## Defect formation energy, outward shift of the neighbours and maximum shift of a host atom of niobium vacancies in crystals that contain carbon

The following table gives calculated defect formation energy, outward shift of the neighbours and maximum shift of a host atom for 9 niobium vacancies in crystals that contain carbon. The calculations used PBE and were carried out in VASP.

| crystal | crystal structure | defect | defect formation energy (eV) | mean outward shift of neighbours (Å) | max. shift of a host atom (Å) |
|---|---|---|---|---|---|
| Ti2TaNbC4 | P2/m | Nb vacancy, cell of 31 atoms | 5.94 | 0.05 | 0.1 |
| TiTaNb2C4 | P2/m | Nb vacancy (site 1 of 2), cell of 31 atoms | 4.87 | 0.04 | 0.1 |
| Ta3NbC4 | P-6m2 | Nb vacancy, cell of 31 atoms | 4.18 | 0.04 | 0.1 |
| TaNbC2 | R-3m | Nb vacancy, cell of 31 atoms | 4.59 | 0.04 | 0.1 |
| Ta2NbC3 | P-3m1 | Nb vacancy, cell of 23 atoms | 4.22 | 0.03 | 0.1 |
| TaNb3C4 | Pm-3m | Nb vacancy, cell of 31 atoms | 4.54 | 0.01 | 0.1 |
| Nb2InC | P6_3/mmc | Nb vacancy, cell of 31 atoms | 3.14 | 0.00 | 0.1 |
| Nb2GaC | P6_3/mmc | Nb vacancy, cell of 31 atoms | 3.55 | 0.00 | 0.1 |
| Nb5CN4 | I4/m | Nb vacancy (next to 1 C and 5 N), cell of 29 atoms | 0.84 | -0.01 | 0.2 |

The highest defect formation energy in the table belongs to the Nb vacancy in Ti2TaNbC4, and the lowest defect formation energy belongs to the Nb vacancy in Nb5CN4. Sorting by defect formation energy and by outward shift of the neighbours gives broadly similar orders, since crystals with a higher defect formation energy tend to have a larger outward shift of the neighbours. When the Nb vacancy in TaNb3C4 and the Nb vacancy in Ta3NbC4 are compared, the tendency is reversed: the Nb vacancy in TaNb3C4 has the higher defect formation energy, 4.54 eV against 4.18 eV, yet its outward shift of the neighbours is smaller, 0.01 Å against 0.04 Å. All defects here are neutral. Their energies refer to atoms exchanged with the pure elements.